### Calculated formation energy and maximum atomic spin moment of crystals of four elements

We look at 9 crystals of four elements in this table. The columns hold the formation energy and maximum atomic spin moment. Every value was calculated with CP2K using PBE.

<table>
<tr><th>crystal</th><th>structure</th><th>formation energy (eV/atom)</th><th>max. spin moment of an atom (μB)</th></tr>
<tr><td>TiAl2BiO6</td><td>R3</td><td>-2.3041</td><td>0.98</td></tr>
<tr><td>Nb2VWO8</td><td>Pmmm</td><td>-2.2939</td><td>1.91</td></tr>
<tr><td>Ca2VSbO6</td><td>P2_1/c</td><td>-2.2277</td><td>1.54</td></tr>
<tr><td>V2MnAuO7</td><td>C2</td><td>-1.7942</td><td>3.79</td></tr>
<tr><td>TaRuPb2O6</td><td>Fm-3m</td><td>-1.6073</td><td>0.77</td></tr>
<tr><td>BaSrV2S6</td><td>P-6m2</td><td>-1.3280</td><td>1.11</td></tr>
<tr><td>MnZn2Cd3O6</td><td>Cm</td><td>-1.2033</td><td>4.77</td></tr>
<tr><td>HfCr2CN2</td><td>P3m1</td><td>-0.7083</td><td>2.91</td></tr>
<tr><td>Al4CoNi2Pt</td><td>P4mm</td><td>-0.6978</td><td>0.57</td></tr>
</table>

Which crystal has the highest formation energy? It is Al4CoNi2Pt, at -0.6978 eV/atom. The lowest belongs to TiAl2BiO6, at -2.3041 eV/atom. Look at the formation energy and maximum atomic spin moment columns side by side. No clear trend appears in this set. Compare two groups. Group one: the 6 crystals that contain oxygen, with a mean formation energy of -1.9051 eV/atom. Group two: the rest, with -0.9114 eV/atom.